Crystals that contain nitrogen and their density and volume per atom

Below are 8 crystals that contain nitrogen. We calculated their density and volume per atom with PBE, using VASP. The mean atomic mass is not a calculated result. It follows from the formula.

| crystal | structure | density (g/cm³) | volume per atom (Å³) | mean atomic mass (u) |
|---|---|---|---|---|
| Sc3Hf2N | Cmmm | 5.61 | 24.9 | 84.31 |
| PdBiN | P-6m2 | 10.08 | 18.1 | 109.80 |
| AgPtC2N2 | Immm | 6.74 | 14.6 | 59.16 |
| TaW2N4 | P3m1 | 11.61 | 12.4 | 86.38 |
| Ti2BN | P4/mmm | 5.00 | 10.0 | 30.14 |
| ZrAl5N6 | P-3m1 | 4.72 | 9.1 | 25.85 |
| B6N | P-6m2 | 2.46 | 7.6 | 11.27 |
| C3N | P1 | 2.74 | 7.6 | 12.51 |

Crystals with a higher mean atomic mass tend to have a higher density as well. Take Sc3Hf2N and AgPtC2N2. The mean atomic mass of Sc3Hf2N is higher (84.31 u vs. 59.16 u), but its density is lower (5.61 g/cm³ vs. 6.74 g/cm³). This goes against the trend.

Sc3Hf2N is less dense than AgPtC2N2 because its atoms take up more room (24.9 Å³ against 14.6 Å³). This outweighs their higher mass. Density is mean atomic mass divided by volume per atom. TaW2N4 has the highest density in the table, with 11.61 g/cm³. B6N has the lowest density, with 2.46 g/cm³.